Computed formation energy, shear modulus, minimum optical phonon frequency and mean nearest-neighbour distance for crystals that contain germanium

Listed here are formation energy, shear modulus, minimum optical phonon frequency and mean nearest-neighbour distance for 17 crystals that contain germanium. The values were obtained from calculations with PBE in CP2K.

```
crystal	formation energy (eV/atom)	shear modulus (GPa)	min. optical phonon at Γ (cm⁻¹)	mean nearest-neighbour distance (Å)
GePb2C (P-4m2)	1.028	14.4	45	2.497
GePb2C (R3m)	0.991	20.7	40	2.475
GeSnPb2 (R3m)	0.217	12.3	25	2.843
Si3GeSn2 (Imm2)	0.152	41.6	58	2.528
Si2Ge3Sn (P3m1)	0.092	43.1	52	2.467
Hf2GeSn (R3m)	0.077	40.1	92	2.800
Si2Ge3Sn (I-4m2)	0.077	45.6	63	2.486
Si5Ge6Sn (C2)	0.066	50.5	75	2.447
Si4Ge5Sn (Cm)	0.053	49.5	56	2.439
SiGe2 (C2/m)	0.014	51.3	86	2.410
Ta2SiGe (Pmm2)	-0.198	53.0	122	2.693
ZrTaGe2 (Pmmm)	-0.287	58.9	19	2.717
BaSrZn2Ge2 (P-6m2)	-0.497	29.0	62	2.863
SrScGeH (P-6m2)	-0.562	27.4	94	2.488
TiZn2GeO6 (R3)	-1.880	82.7	99	1.915
HfGeO3 (cubic perovskite)	-2.236	78.7	-219	2.208
HfGeO4 (I-4m2)	-2.466	55.4	131	1.960
```

Of the listed crystals, TiZn2GeO6 has the highest shear modulus, at 82.7 GPa, and GeSnPb2 the lowest, at 12.3 GPa. Crystals with a higher shear modulus mostly have a lower formation energy. An exception is seen for Si5Ge6Sn and SrScGeH: Si5Ge6Sn has the higher shear modulus of the two (50.5 GPa against 27.4 GPa), yet its formation energy is higher (0.066 eV/atom against -0.562 eV/atom). The mean shear modulus is 15.8 GPa for the 3 crystals that contain lead and 50.5 GPa for all others. A negative value in the table below is to be read as an imaginary phonon frequency. Any such value shows that the structure, as given, is not stable.